The following table contains the minimum direct gaps of 11 crystals that contain titanium. These values were obtained by calculation with r2SCAN, run in the unnamed plane-wave code. Before these calculations, the structures had been relaxed using PBEsol. The mean atomic mass given in the table was not a result of the calculations but followed from the chemical formula.

| crystal | structure | mean atomic mass (u) | minimum direct gap (eV) |
|---|---|---|---|
| TiSnPb2O6 | R3m | 68 | 3.17 |
| HfTiGe2O8 | C222 | 42 | 3.41 |
| Ti4TeO7 | Pmm2 | 36 | 0.36 |
| Ti2FeRuO6 | R3 | 35 | 0.85 |
| Hf3TiO8 | Pmm2 | 59 | 3.27 |
| Ca2ZrTiO6 | P4/mcc | 32 | 3.29 |
| TiCdCu2S4 | I-42m | 52 | 1.00 |
| TiO2 | rutile | 27 | 2.23 |
| TiSnPb2O6 | P2_1/c | 68 | 1.84 |
| Hf2TiO6 | Immm | 56 | 2.06 |
| Hf4Ti2SiGeO16 | P-4m2 | 49 | 4.40 |

No crystal in the table exceeded Hf4Ti2SiGeO16 in minimum direct gap (4.40 eV), and none fell below Ti4TeO7 (0.36 eV). The values did not reveal any clear connection between the minimum direct gap and the mean atomic mass.

Whether every one of these crystals could be synthesised was not addressed by the calculations. Some were known only as hypothetical structures.